Density of states near the Fermi level and maximum atomic spin moment in crystals that contain oxygen

We use CP2K to calculate, with LDA, the density of states near the Fermi level and maximum atomic spin moment of 15 crystals that contain oxygen. The table collects the results. All structures here are relaxed beforehand with PBEsol. The formula fixes the mean atomic mass, so no calculation enters it.

```
crystal             structure  DOS within 0.2 eV of the Fermi level (states/eV per atom)  max. spin moment of an atom (μB)  mean atomic mass (u)
LaCoO3                   Imma                                                       0.64                              0.00                  49.2
CrNiO3                    R3c                                                       1.16                              0.00                  31.7
Cr3Fe3Ni2O2             P-4m2                                                       1.47                              0.00                  47.3
CoNiO3                    R-3                                                       0.80                              0.00                  33.1
Y2Ti2S3O3               P-4m2                                                       0.63                              0.00                  41.8
TiVO4                    Cmmm                                                       0.47                              1.00                  27.1
VO2                    rutile                                                       0.53                              1.08                  27.6
MnO2                     Pnnm                                                       0.25                              2.57                  29.0
MnO2                   rutile                                                       0.25                              2.58                  29.0
LaFeO3       cubic perovskite                                                       0.43                              2.74                  48.6
Fe2SnPbO6              P4/mmm                                                       0.39                              2.85                  53.4
Fe2SnPbO6               Fm-3m                                                       0.37                              2.91                  53.4
MnCoO3                    R-3                                                       0.68                              2.91                  32.4
V2FeO6                   C2/m                                                       0.50                              3.69                  28.2
La2MnAlO6                C2/m                                                       0.17                              3.72                  45.6
```

If we take the 3 crystals that contain nickel, their maximum atomic spin moment averages 0.00 μB. The rest average 2.17 μB. The density of states near the Fermi level and the maximum atomic spin moment mostly move in opposite directions in this table. Compare V2FeO6 and MnO2 (Pnnm). The density of states near the Fermi level of V2FeO6 is higher, 0.50 states/eV per atom against 0.25 states/eV per atom, but its maximum atomic spin moment is larger: 3.69 μB against 2.57 μB.